### Effective electron mass and mean nearest-neighbour distance for a set of single layers that contain tellurium

The following table contains calculated values of the effective electron mass and mean nearest-neighbour distance for 11 single layers that contain tellurium. The calculations were carried out in GPAW 26.7.0 with PBEsol.

\begin{tabular}{lrr}
\hline
crystal & electron mass (mₑ) & mean nearest-neighbour distance (Å) \\
\hline
SnBiSbTe4 & 0.096 & 3.0530 \\
BaSb2Te4 & 0.109 & 3.1066 \\
SbAsTe2S & 0.092 & 2.7829 \\
Sn2TeSe & 0.101 & 2.7859 \\
BiSb3Te4Se2 & 0.093 & 2.9630 \\
Hf4TeS7 & 0.323 & 2.5504 \\
ScSbTe3 & 0.266 & 2.8968 \\
GaIn3Te2Se2 & 0.185 & 2.6320 \\
BiAs3Te3Se3 & 0.091 & 2.7233 \\
Sc2Te3 & 0.450 & 2.8490 \\
Bi3SbTe6 & 0.089 & 3.0373 \\
\hline
\end{tabular}

In this set, the mean nearest-neighbour distance is largest for BaSb2Te4 and smallest for Hf4TeS7, with values of 3.1066 Å and 2.5504 Å. In this set of crystals, the effective electron mass shows no clear dependence on the mean nearest-neighbour distance.